Maximum zone-centre phonon frequency without LO shift and volume per atom of crystals of space group Pmmn

The table gives calculated maximum zone-centre phonon frequency without LO shift and volume per atom for 11 crystals of space group Pmmn. The calculations were done in VASP at the PBEsol level.

\begin{tabular}{lrr}
\hline
crystal & max. phonon at Γ, no LO shift (cm⁻¹) & volume per atom (Å³) \\
\hline
NaCd & 204.83 & 24.08 \\
InAu2Sb & 176.08 & 22.45 \\
ZnPbS2 & 278.08 & 20.79 \\
Au3Pb & 142.89 & 20.46 \\
GaPt2Bi & 208.45 & 19.46 \\
NiAg5Sn2 & 179.25 & 17.16 \\
Ru3Sb & 238.57 & 14.81 \\
Sr2CaWO6 & 854.85 & 14.27 \\
AlNi & 384.45 & 11.88 \\
CaMgO2 & 529.88 & 11.52 \\
HfGeO4 & 772.31 & 10.37 \\
\hline
\end{tabular}

In general, the maximum zone-centre phonon frequency without LO shift goes down as the volume per atom goes up, although not in every case. One case that goes against this is NaCd compared with Au3Pb. With a volume per atom of 24.08 Å³ against 20.46 Å³, NaCd has the larger volume per atom, but its maximum zone-centre phonon frequency without LO shift of 204.83 cm⁻¹ is higher than the 142.89 cm⁻¹ of Au3Pb.